### Calculated mean nearest-neighbour distance and surface energy of films with (110) faces that contain cobalt

This table contains 12 films with (110) faces that contain cobalt. Their mean nearest-neighbour distance and surface energy were not taken from experiment but calculated with SevenNet-0 in SevenNet.

| crystal | crystal structure | film | mean nearest-neighbour distance (Å) | surface energy (J/m²) |
|---|---|---|---|---|
| CoNiPtRu(110) | P4mm | 5.6 Å | 2.5466 | 2.3 |
| Al2CoRh(110) | P4/mmm | 8.3 Å | 2.4611 | 2.0 |
| CdCo2Si(110) | P4/mmm | 5.9 Å | 2.4381 | 1.4 |
| CoNi(110) | P4/mmm | 6.9 Å | 2.4343 | 2.1 |
| FeCoNi(110) | I4mm | 8.7 Å | 2.4343 | 1.8 |
| Co(110) | fcc | 6.1 Å | 2.4287 | 2.3 |
| Co2NiPd(110) | Pmmm | 4.2 Å | 2.3958 | 1.5 |
| CoNiSi2(110) | P4/mmm | 7.8 Å | 2.3480 | 0.4 |
| CoAuSi2(110) | Pmc2_1 | 9.0 Å | 2.3163 | 0.7 |
| CoSi2(110) | fluorite | 7.5 Å | 2.2816 | 1.0 |
| CoMoSi(110) | half-Heusler | 3.9 Å | 2.1923 | 1.9 |
| CoNiB(110) | Fmmm | 3.6 Å | 1.9881 | 2.3 |

When the crystals are ordered by mean nearest-neighbour distance, the values of the surface energy show no clear trend. Among the listed crystals, the mean nearest-neighbour distance of CoNiPtRu(110) is largest and that of CoNiB(110) is smallest, with 2.5466 Å and 1.9881 Å respectively.